## Table of band gap, volume per atom, net spin moment per atom and formation energy across crystals of space group R3 that contain oxygen

Using PBEsol in VASP, we computed the band gap, volume per atom, net spin moment per atom and formation energy of 7 crystals of space group R3 that contain oxygen. The table summarizes what came out.

```
crystal    band gap (eV)  volume per atom (Å³)  net moment per atom (μB)  formation energy (eV/atom)
LaFeSb2O6           1.01                 14.59                     0.500                       -1.76
ScFeBi2O6           0.83                 12.94                     0.500                       -1.85
Sc2TiInO6           0.00                 11.63                     0.096                       -2.93
BaTiFe2O6           0.69                 11.58                     0.000                       -2.13
V2RuBiO6            0.00                 10.92                     0.006                       -1.61
Mn3SeO6             0.39                 10.69                     0.700                       -1.30
ZnCuSi2O6           0.00                  8.96                     0.100                       -2.05
```

Sorting by volume per atom and by band gap gives broadly similar orders, since crystals with a larger volume per atom tend to have a larger band gap. Sc2TiInO6 and Mn3SeO6 go against this tendency. The volume per atom of Sc2TiInO6 (11.63 Å³) is larger than that of Mn3SeO6 (10.69 Å³), yet its band gap (0.00 eV) is smaller than the band gap of Mn3SeO6 (0.39 eV).

Although the volume per atom of Sc2TiInO6 (11.63 Å³) almost matches that of BaTiFe2O6 (11.58 Å³), the band gap does not: 0.00 eV against 0.69 eV. The 3 crystals that contain iron have a mean band gap of 0.84 eV. The others average 0.10 eV.